We calculate the effective electron mass, effective hole mass and minimum direct gap of 10 crystals of four elements. We use PBE+D3 and run the calculations in GPAW. The table below shows the results. The crystal structures come from an earlier relaxation with PBE. No calculation gives the mean atomic mass. We take it from the formula.

| crystal | mean atomic mass (u) | electron mass (mₑ) | hole mass (mₑ) | minimum direct gap (eV) |
|---|---|---|---|---|
| Ga4In4As3P5 (Cm) | 70 | 0.03 | 0.07 | 0.31 |
| ZnCd2TeSe2 (P3m1) | 96 | 0.06 | 0.16 | 0.53 |
| GaCuSeS (Cc) | 61 | 0.07 | 0.21 | 0.36 |
| AlGaTlP3 (Imm2) | 66 | 0.07 | 0.16 | 0.74 |
| MgCd2TeSe2 (P3m1) | 89 | 0.09 | 0.27 | 0.69 |
| MgZnCdTe3 (P3m1) | 97 | 0.09 | 0.23 | 0.90 |
| Al2Ga3InN6 (P3m1) | 38 | 0.19 | 0.70 | 1.07 |
| Ca2Zn2SeS3 (P3m1) | 48 | 0.22 | 0.48 | 1.57 |
| KNaTe2H2 (Pm) | 53 | 0.31 | 0.65 | 2.17 |
| RbKIBr (P4/mmm) | 83 | 0.36 | 1.47 | 3.88 |

The effective electron mass of RbKIBr is 0.36 mₑ. This is the largest value here. The smallest value belongs to Ga4In4As3P5, at 0.03 mₑ. As a rule, a larger minimum direct gap comes with a larger effective electron mass. The rule is a tendency, not a law.

GaCuSeS has a minimum direct gap of 0.36 eV and an effective electron mass of 0.07 mₑ. ZnCd2TeSe2 has a larger minimum direct gap, 0.53 eV. Its effective electron mass, 0.06 mₑ, is nonetheless smaller. This pair goes against the trend. Group the crystals. Those that contain cadmium (3 of them) average 0.08 mₑ in effective electron mass. The remaining ones average 0.18 mₑ.